Calculations with PBEsol in the unnamed code gave distance to the site's neighbours, substitution energy and change in volume per atom for 12 platinum-doped crystals. The table collects the results.

| crystal | crystal structure | defect | mean distance to neighbours (Å) | substitution energy (eV) | change in volume (%) |
|---|---|---|---|---|---|
| Ti2Pd | I4/mmm | Pt-doped, cell of 27 atoms | 2.71 | −0.816 | 0.0 |
| NiSi2 | fluorite | Pt-doped, cell of 48 atoms | 2.57 | −1.240 | 0.2 |
| AlRu | CsCl type | Pt-doped, cell of 32 atoms | 2.60 | 1.820 | 0.8 |
| NiCuS2 | P3m1 | Pt-doped, cell of 36 atoms | 2.33 | 0.466 | 1.1 |
| MoN | P6_3/mmc | Pt-doped, cell of 32 atoms | 2.32 | 4.542 | 1.3 |
| MgCo2 | P6_3/mmc | Pt-doped, cell of 36 atoms | 2.50 | −1.058 | 1.5 |
| BaNiO2 | Cmcm | Pt-doped, cell of 32 atoms | 2.03 | 1.081 | 1.9 |
| Mg3Ni20B6 | Fm-3m | Pt-doped, cell of 29 atoms | 2.16 | −0.160 | 2.0 |
| NiMoP | P-62m | Pt-doped, cell of 27 atoms | 2.63 | 0.915 | 2.1 |
| Ga5Ni | I4/mcm | Pt-doped, cell of 24 atoms | 2.64 | −0.662 | 2.2 |
| TiCo2 | cubic Laves | Pt-doped, cell of 24 atoms | 2.42 | −0.308 | 2.4 |
| LiFeP | P4/nmm | Pt-doped, cell of 24 atoms | 2.34 | 0.025 | 2.5 |

Sorting the table by the change in volume per atom does not bring the distances to the site's neighbours into any clear order.

The defects are neutral. Their energies refer to atoms exchanged with the pure elements.